The table below listed the density, formation energy and band gap of 13 crystals of space group P6_3/mmc that contain oxygen, all calculated with r2SCAN in VASP 6.6.1.

```
crystal,density (g/cm³),formation energy (eV/atom),band gap (eV)
TlCuO2,8.11,-0.684,0.0
LuGaO3,8.09,-2.999,3.0
AlBiO3,7.36,-2.113,1.8
BaRuO3,7.19,-2.050,0.0
Ba3Ta2SnO9,6.98,-2.957,2.4
BaPdO3,6.54,-1.687,1.7
SrRuO3,6.34,-2.023,0.0
Zn4AlGaO7,5.50,-2.046,1.7
CaRuO3,5.28,-1.923,0.0
ScZn4AlO7,5.02,-2.405,2.4
YCuO2,5.00,-2.642,3.0
YAlO3,4.63,-3.589,4.4
SrO,4.21,-2.926,3.0
```

As a rule, though not without exceptions, the crystals with the larger band gap were those with the lower formation energy. This did not hold for BaPdO3 and BaRuO3. Although the band gap was larger for BaPdO3 (1.7 eV) than for BaRuO3 (0.0 eV), the formation energy of BaPdO3 (−1.687 eV/atom) was higher than that of BaRuO3 (−2.050 eV/atom). The comparison of YCuO2 and Ba3Ta2SnO9 gave a further exception. For YCuO2 the band gap came out larger, at 3.0 eV against 2.4 eV, and the formation energy came out higher, at −2.642 eV/atom against −2.957 eV/atom.